**Calculated electron affinity and ionisation energy for films with (010) faces**

The table lists electron affinity and ionisation energy for 9 films with (010) faces. All values were calculated with PBEsol+U in VASP. The structures were relaxed beforehand with PBEsol.

\begin{tabular}{lrrrr}
\hline
crystal & crystal structure & film & electron affinity (eV) & ionisation energy (eV) \\
\hline
SrFeCuO3(010) & Amm2 & 7.9 Å & 3.48 & 4.09 \\
NbVO4(010) & Pmma & 3.9 Å & 4.41 & 4.43 \\
Cd2SnO4(010) & – & 10 Å, Cd at the surface & 5.26 & 5.97 \\
Zn3SeS2(010) & Imm2 & 11.6 Å & 3.70 & 6.00 \\
Li2TiO3(010) & Immm & 7.9 Å & 2.52 & 6.02 \\
CdGeSnO4(010) & – & 10 Å, Ge at the surface & 4.52 & 6.04 \\
MgCdSnO4(010) & – & 10 Å, Mg at the surface & 5.16 & 6.52 \\
ZnCdSnO4(010) & – & 10 Å, Zn at the surface & 5.68 & 6.78 \\
HfTiO4(010) & P2\_1/m & 5.8 Å & 3.17 & 7.59 \\
\hline
\end{tabular}

For electron affinity, ZnCdSnO4(010) leads with 5.68 eV. Li2TiO3(010) comes last with 2.52 eV. In this set, the electron affinity does not follow the ionisation energy in any clear way.